Crystals that contain phosphorus: mean nearest-neighbour distance, Poisson's ratio and Debye temperature

This table lists the mean nearest-neighbour distance, Poisson's ratio and Debye temperature of 10 crystals that contain phosphorus, as calculated with SevenNet-0 in SevenNet.

```
crystal	structure	mean nearest-neighbour distance (Å)	Poisson's ratio	elastic Debye temperature (K)
AlGaPN	P3m1	2.07	0.34	391.27
Al2In2BP5	Cm	2.27	0.34	348.43
Nb6PC5	P-31m	2.26	0.42	341.60
Al2Ga2SbP3	Pm	2.40	0.32	330.10
Be6BiAsP2	Fmm2	2.22	0.36	323.50
FePI	Pmn2_1	2.40	0.33	288.81
Al2In3As2P3	Cm	2.48	0.31	287.18
Ga3SbP2	P3m1	2.41	0.33	255.21
Sn4As3P	Pm-3m	2.89	0.25	239.37
In2AsP	Pmn2_1	2.60	0.30	233.03
```

The table shows a tendency for a larger mean nearest-neighbour distance to go along with a lower Debye temperature. Al2In2BP5 and Be6BiAsP2 go against this tendency. The mean nearest-neighbour distance of Al2In2BP5 is larger (2.27 Å against 2.22 Å), but its Debye temperature is higher (348.43 K against 323.50 K).